**Table of band gap and effective electron mass for a set of crystals of three elements**

For 18 crystals of three elements, the band gap and effective electron mass have been calculated with LDA, using FLEUR. The results are collected in the table below. All calculations start from structures that had previously been relaxed with PBEsol. It should be stated that the mean atomic mass follows from the formula alone and is not a calculated quantity. As a rule, LDA yields band gaps that are smaller than measured ones.

```
crystal      structure  band gap (eV)  mean atomic mass (u)  electron mass (mₑ)
BaMg2Sb2         P-3m1          0.827                 85.89                0.32
TiCoSb    half-Heusler          1.097                 76.19                2.09
AlInAs2          P-4m2          0.495                 72.91                0.04
Ga3As2P           P3m1          0.626                 65.00                0.04
LuYO3             P3m1          4.130                 62.37                0.79
Y2In3N5           R-3m          1.206                 59.23                0.16
K2BaS2           P-3m1          2.548                 55.93                0.31
Ca4As2Se         P-6m2          1.033                 55.59                0.18
Ba3SrF8          Pm-3m          6.287                 54.30                0.60
BaMg2P2          P-3m1          1.076                 49.58                0.38
CdGeO3            R-3c          1.067                 46.61                0.18
YGa2N3            Immm          0.946                 45.06                0.13
Zn3BeS4           P3m1          2.461                 41.67                0.20
ScInO3             R32          2.820                 41.55                0.35
Li2PtH4         I4/mmm          1.569                 30.43                0.35
Mg5CdO6           C2/m          2.869                 27.49                0.32
Mg4ZnO5           I4/m          3.301                 24.26                0.33
ScAl3O6             R3          5.092                 22.19                2.39
```

Where the band gap is larger, the effective electron mass is usually larger too. The comparison of Mg5CdO6 with TiCoSb runs against this tendency. Although the band gap of Mg5CdO6 is larger, at 2.869 eV compared with 1.097 eV, its effective electron mass of 0.32 mₑ is smaller than the 2.09 mₑ of TiCoSb. TiCoSb and BaMg2P2 have nearly the same band gap (1.097 eV and 1.076 eV) but clearly different values of effective electron mass (2.09 mₑ and 0.38 mₑ).